# Crystals of space group P-4m2: maximum zone-centre phonon frequency without LO shift and minimum optical phonon frequency

For 11 crystals of space group P-4m2, the maximum zone-centre phonon frequency without LO shift and minimum optical phonon frequency were calculated in UPET with PET-OMat-S. The results are tabulated here.

| crystal | max. phonon at Γ, no LO shift (cm⁻¹) | min. optical phonon at Γ (cm⁻¹) |
|---|---|---|
| SiGePb2O8 | 983.1 | −171.8 |
| Hf2TiMoO8 | 665.4 | −174.0 |
| Mo8N5 | 644.4 | −156.0 |
| Hf3Al2Pb3C2 | 591.4 | −76.2 |
| Sr3Hf3In2C2 | 587.9 | −300.2 |
| La3V3Tl2C2 | 583.1 | −63.2 |
| Sr3Zr3In2N2 | 501.4 | −157.9 |
| CsNaSnN2 | 463.5 | 44.4 |
| Ti2Al3Co3 | 420.8 | 106.7 |
| Co2CuAuAs2 | 264.9 | −60.0 |
| Y2MnIrPb2 | 201.8 | 28.4 |

Where the minimum optical phonon frequency is higher, the maximum zone-centre phonon frequency without LO shift is usually lower. SiGePb2O8 has a higher minimum optical phonon frequency than Sr3Hf3In2C2 (−171.8 cm⁻¹ against −300.2 cm⁻¹). Its maximum zone-centre phonon frequency without LO shift is nevertheless higher: 983.1 cm⁻¹ against 587.9 cm⁻¹.

Similar minimum optical phonon frequency, different maximum zone-centre phonon frequency without LO shift: SiGePb2O8 with −171.8 cm⁻¹ and 983.1 cm⁻¹, Hf2TiMoO8 with −174.0 cm⁻¹ and 665.4 cm⁻¹. Mean minimum optical phonon frequency: −183.5 cm⁻¹ for the 3 crystals that contain hafnium, −53.7 cm⁻¹ for the rest.

The table lists phonon frequencies, with imaginary ones written as negative numbers. A single imaginary frequency is enough to show that the structure is not stable in this form.